This table gives the formation energy, transverse speed of sound, Young's modulus and longitudinal speed of sound of 7 crystals of space group Pmma. The figures were calculated, using PET-OMat-S within UPET.

\begin{tabular}{lrrrr}
\hline
crystal & formation energy (eV/atom) & transverse speed of sound (km/s) & Young's modulus (GPa) & longitudinal speed of sound (km/s) \\
\hline
ThErAu2 & -0.769 & 1.13 & 47.61 & 2.9 \\
NbPdSi2 & -0.419 & 2.83 & 146.33 & 5.5 \\
FeCoB2 & -0.359 & 4.41 & 358.80 & 8.0 \\
TiNbCo4 & -0.233 & 3.53 & 266.28 & 6.3 \\
Si4GeSn & 0.094 & 3.54 & 112.20 & 6.0 \\
Al2CoNi & -0.618 & 2.83 & 132.17 & 6.2 \\
ZrPtSi2 & -0.686 & 2.58 & 148.75 & 4.9 \\
\hline
\end{tabular}

- The highest formation energy in the table belongs to Si4GeSn, at 0.094 eV/atom, and the lowest to ThErAu2, at −0.769 eV/atom.
- The transverse speed of sound and the formation energy tend to rise together: a higher transverse speed of sound mostly goes with a higher formation energy.
- One case running against this is FeCoB2, whose transverse speed of sound (4.41 km/s) exceeds that of TiNbCo4 (3.53 km/s) while its formation energy (−0.359 eV/atom) is lower than that of TiNbCo4 (−0.233 eV/atom).